The table below gives the density and volume per atom of 13 elemental crystals, as calculated with PBE+D4 in the unnamed code.

| crystal | density (g/cm³) | volume per atom (Å³) |
|---|---|---|
| V (hcp) | 6.2 | 13.55 |
| Hf (fcc) | 13.4 | 22.20 |
| C (diamond) | 3.5 | 5.63 |
| Mg (bcc) | 1.8 | 22.26 |
| Au (fcc) | 18.9 | 17.31 |
| Sn (I4_1/amd) | 7.3 | 27.17 |
| Cu (fcc) | 9.3 | 11.40 |
| Pb (diamond) | 8.2 | 42.10 |
| Si (fcc) | 3.4 | 13.73 |
| In (bcc) | 7.2 | 26.33 |
| Bi (R-3m) | 10.1 | 34.43 |
| Bi (bcc) | 11.5 | 30.19 |
| Sn (diamond) | 5.6 | 35.38 |

Within this table, the volume per atom gives no clear indication of the density. For the density, the mean atomic mass (in u) is divided by the volume per atom (in Å³), and the quotient is multiplied by 1.6605 to obtain g/cm³.

The density ranges from 1.8 g/cm³ for Mg to 18.9 g/cm³ for Au. For Hf and Mg, the volume per atom is nearly the same, 22.20 Å³ against 22.26 Å³. Their densities, however, are clearly different, 13.4 g/cm³ against 1.8 g/cm³.